For 13 crystals that contain vanadium we tabulate the bulk modulus, elastic constant C33, elastic constant C11 and density. These are computed results, obtained with SevenNet-0 using SevenNet.

| crystal | structure | bulk modulus (GPa) | C33 (GPa) | C11 (GPa) | density (g/cm³) |
|---|---|---|---|---|---|
| Nb2VCN2 | P-3m1 | 300.58 | 359.7 | 414 | 7.29 |
| VMnBi2 | P-3m1 | 55.71 | 82.5 | 74 | 9.44 |
| VFeC | P3m1 | 202.31 | 262.6 | 293 | 6.36 |
| ZrVIrSi2 | I-4m2 | 176.46 | 240.9 | 194 | 8.35 |
| KVS2 | R3m | 50.94 | 106.8 | 73 | 3.07 |
| V2Ni2N | P4/mmm | 221.33 | 324.8 | 464 | 7.01 |
| La2NbVO8 | I-4 | 112.24 | 146.0 | 169 | 5.36 |
| Ti3V3Si2Ge | P-6 | 160.95 | 174.8 | 246 | 5.37 |
| VW7N8 | P3m1 | 391.92 | 865.2 | 536 | 14.79 |
| Ta2NbVC2 | P3m1 | 197.61 | 310.6 | 305 | 10.84 |
| LuYV2O8 | I-4 | 142.90 | 203.2 | 232 | 5.74 |
| Ta2VN3 | P-6 | 270.45 | 523.9 | 298 | 11.44 |
| YVRu2 | P4/mmm | 169.64 | 232.8 | 236 | 8.60 |

The highest elastic constant C33 in the table belongs to VW7N8, at 865.2 GPa, and the lowest to VMnBi2, at 82.5 GPa. There is a tendency, rather than a strict rule, for a higher elastic constant C33 to accompany a higher bulk modulus. Compare KVS2 with VMnBi2. The elastic constant C33 is 106.8 GPa for KVS2 and 82.5 GPa for VMnBi2, so KVS2 has the higher elastic constant C33, but its bulk modulus is lower: 50.94 GPa against 55.71 GPa. The mean elastic constant C33 is 518.4 GPa among the 4 crystals that contain nitrogen and 195.6 GPa among those that do not. Whether all of these crystals can be made is not something these calculations reveal, and some exist only on paper.